Surface energy and mean nearest-neighbour distance for a set of films with (0001) faces that contain silver

For 7 films with (0001) faces that contain silver, we calculated the surface energy and mean nearest-neighbour distance with EAM in LAMMPS, and the results are collected in the table below.

```
crystal       crystal structure    film  surface energy (J/m²)  mean nearest-neighbour distance (Å)
Ag(0001)                   R-3m  21.8 Å                  0.903                                 2.87
Ag2Au(0001)           CdI2 type  21.7 Å                  0.783                                 2.86
Ag3Au2(0001)               R-3m  11.8 Å                  0.784                                 2.85
AlAg(0001)                 R-3m   9.0 Å                  0.815                                 2.85
AgAu2(0001)           CdI2 type  14.1 Å                  1.121                                 2.84
Ag3Au(0001)            P6_3/mmc   7.2 Å                  0.938                                 2.83
Ag2Au7(0001)              P-31m  14.2 Å                  1.038                                 2.82
```

With few exceptions, the surface energy is lower where the mean nearest-neighbour distance is larger. For Ag(0001) and Ag3Au2(0001), the trend does not hold: the mean nearest-neighbour distance is 2.87 Å for Ag(0001) and 2.85 Å for Ag3Au2(0001), whereas the surface energy is 0.903 J/m² and 0.784 J/m², respectively, so the surface energy of Ag(0001) is higher. Of all entries, Ag(0001) has the largest mean nearest-neighbour distance (2.87 Å) and Ag2Au7(0001) the smallest (2.82 Å).